The table lists the longitudinal speed of sound, elastic constant C11, volume per atom and elastic constant C13 of 9 crystals of space group P4/mmm that contain oxygen, all calculated with MACE-MPA-0 in MACE 0.3.16.

```
crystal    longitudinal speed of sound (km/s)  C11 (GPa)  volume per atom (Å³)  C13 (GPa)
RbHf2InO6                                5.55     249.43                15.365         46
BaYAg2O5                                 4.39     225.84                15.095         73
Ba2GePbO6                                5.33     227.05                14.482         72
NaLaZr2O6                                7.13     295.83                14.365        106
SrZnO2                                   5.85     180.46                14.230         63
Ba2TaGaO6                                5.84     274.64                13.835         93
CsLiNb2O6                                7.35     286.38                13.582         76
Nd2TiAlO6                                6.88     319.74                11.542        128
Lu2ScAlO6                                6.49     326.52                11.247         87
```

- At 15.365 Å³, the volume per atom of RbHf2InO6 is the largest in the table. At the other end stands Lu2ScAlO6, whose volume per atom of 11.247 Å³ is the smallest.
- Crystals with a larger volume per atom tend to have a lower elastic constant C11.
- One exception is RbHf2InO6, which has a larger volume per atom than SrZnO2 (15.365 Å³ against 14.230 Å³) but a higher elastic constant C11 (249.43 GPa against 180.46 GPa).